VASP was used with TASK to calculate the maximum atomic spin moments of 9 crystals that contain cobalt. The table gives the results. All structures had first been relaxed with r2SCAN. The mean atomic mass was worked out from the formula. The calculations did not produce it.

| crystal | structure | mean atomic mass (u) | max. spin moment of an atom (μB) |
|---|---|---|---|
| AlGaFe2Co4 | P4/nmm | 55.5 | 3.08 |
| SrCoF6 | R-3m | 32.6 | 3.55 |
| CoNi2Pt12 | I4/m | 167.8 | 2.33 |
| CaCoF6 | R-3m | 26.6 | 3.54 |
| GaFeCo2 | Heusler | 60.9 | 3.04 |
| AlFeCo2 | Heusler | 50.2 | 3.06 |
| BaCoF6 | R-3m | 38.8 | 3.54 |
| CoPt4 | I4/m | 167.9 | 2.33 |
| AlGaFe2Co4 | P4/mmm | 55.5 | 3.08 |

One element moves down a group in the series CaCoF6 3.54 μB, SrCoF6 3.55 μB, BaCoF6 3.54 μB. The maximum atomic spin moment neither rises nor falls all the way. In most pairs of crystals, the one with the higher mean atomic mass has the smaller maximum atomic spin moment. AlGaFe2Co4 (P4/nmm) and AlFeCo2 break the tendency. With 55.5 u, the mean atomic mass of AlGaFe2Co4 (P4/nmm) is higher than the 50.2 u of AlFeCo2. Its maximum atomic spin moment, 3.08 μB, is larger than the 3.06 μB of AlFeCo2.